# Films that contain tellurium: band gap, ionisation energy and electron affinity

The table lists band gap, ionisation energy and electron affinity for 8 films that contain tellurium. We compute every value with SCAN, running VASP. The geometry comes from another method: we relax each crystal structure with r2SCAN before computing anything else.

```
crystal            crystal structure    film  band gap (eV)  ionisation energy (eV)  electron affinity (eV)
ZnHgTeSe(11-20)                 P3m1  10.8 Å           0.99                     5.5                     4.5
Cd2HgTe2S(010)                  Imm2   4.5 Å           1.59                     5.4                     3.8
CdTe(11-20)                 wurtzite  13.8 Å           1.62                     5.6                     3.9
MgTe(10-10)                 wurtzite   7.9 Å           3.05                     6.1                     3.0
SrTe(001)                  rock salt  13.4 Å           2.27                     4.7                     2.5
Cd2HgTeS2(11-20)                P3m1   4.3 Å           1.96                     5.8                     3.9
Cs2TeI6(111)                   Fm-3m  13.4 Å           1.74                     6.0                     4.3
Cd2HgTe2Se(11-20)               P3m1   4.5 Å           1.76                     5.5                     3.8
```

The table shows a clear tendency. Crystals whose electron affinity is larger mostly have a band gap that is smaller. Cd2HgTeS2(11-20) breaks this: its electron affinity is 3.9 eV against 3.8 eV for Cd2HgTe2S(010), so it has the larger electron affinity, yet its band gap of 1.96 eV is larger than the 1.59 eV of Cd2HgTe2S(010). Averaging the electron affinity over the 4 crystals that contain mercury gives 4.0 eV. Over the remaining crystals it gives 3.4 eV. ZnHgTeSe(11-20) has the largest electron affinity in the table, 4.5 eV, and SrTe(001) has the smallest, 2.5 eV.